Calculation record: maximum zone-centre phonon frequency without LO shift and mean nearest-neighbour distance of crystals that contain germanium

For 10 crystals that contain germanium, the maximum zone-centre phonon frequency without LO shift and mean nearest-neighbour distance were calculated with MACE-MPA-0, using MACE, and are listed below. The mean atomic mass follows from the chemical formula and is not a result of the calculations.

| crystal | structure | max. phonon at Γ, no LO shift (cm⁻¹) | mean nearest-neighbour distance (Å) | mean atomic mass (u) |
|---|---|---|---|---|
| Pd2SiGe | P2_1/m | 300.4 | 2.480 | 78 |
| CoPdPt2Si2Ge2 | Pm | 349.2 | 2.402 | 95 |
| Fe4Si3Ge | R3 | 367.5 | 2.289 | 48 |
| Y2GeO4 | I4/mmm | 398.7 | 2.066 | 45 |
| Zn2GePbO6 | R3 | 590.8 | 1.983 | 51 |
| TiGe2O6 | I4/mmm | 625.2 | 2.083 | 32 |
| ZnGeN2 | R3m | 711.7 | 1.900 | 42 |
| Zr3GeO8 | C2/m | 735.9 | 2.006 | 40 |
| Hf2GeSnO8 | Cmmm | 749.5 | 1.999 | 56 |
| MgSi2GeN4 | I-4 | 862.5 | 1.882 | 26 |

- As a tendency, the crystals with the larger mean nearest-neighbour distances have the lower maximum zone-centre phonon frequencies without LO shift.
- Compared with Zn2GePbO6, Zr3GeO8 has a larger mean nearest-neighbour distance (2.006 Å against 1.983 Å) but a maximum zone-centre phonon frequency without LO shift that is higher (735.9 cm⁻¹ against 590.8 cm⁻¹). This pair runs against the tendency.
- For Y2GeO4 and TiGe2O6, the mean nearest-neighbour distance nearly coincides (2.066 Å, 2.083 Å), while the maximum zone-centre phonon frequency without LO shift separates them (398.7 cm⁻¹, 625.2 cm⁻¹).